We consider 9 crystals of space group P6/mmm. Their density and volume per atom were calculated at the PBE level with VASP and are listed in the table. The mean atomic mass is given for reference and follows from the formula, not from the calculations.

```
crystal    density (g/cm³)  volume per atom (Å³)  mean atomic mass (u)
NaF2                  2.60                  13.0                    20
Ca3GeBiH4             2.98                  25.1                    45
TaAl5                 5.20                  16.8                    53
HoAuCl4               6.37                  21.9                    84
NaIn2                 5.14                  27.2                    84
Zr2Ta3O2              9.81                  18.3                   108
AgI2                  5.55                  36.1                   121
Ho3RuP                7.27                  28.6                   125
GaW2                 14.76                  16.4                   146
```

Among these crystals, GaW2 has the highest density, 14.76 g/cm³, and NaF2 the lowest, 2.60 g/cm³. The mean atomic mass and the density broadly rise together: a higher mean atomic mass usually goes with a higher density. Compared with TaAl5, NaIn2 has a higher mean atomic mass (84 u versus 53 u) but a density that is lower (5.14 g/cm³ versus 5.20 g/cm³), contrary to the general tendency. Dividing the mean atomic mass by the volume per atom gives the density. When these are expressed in u and Å³, the conversion to g/cm³ requires a factor of 1.6605.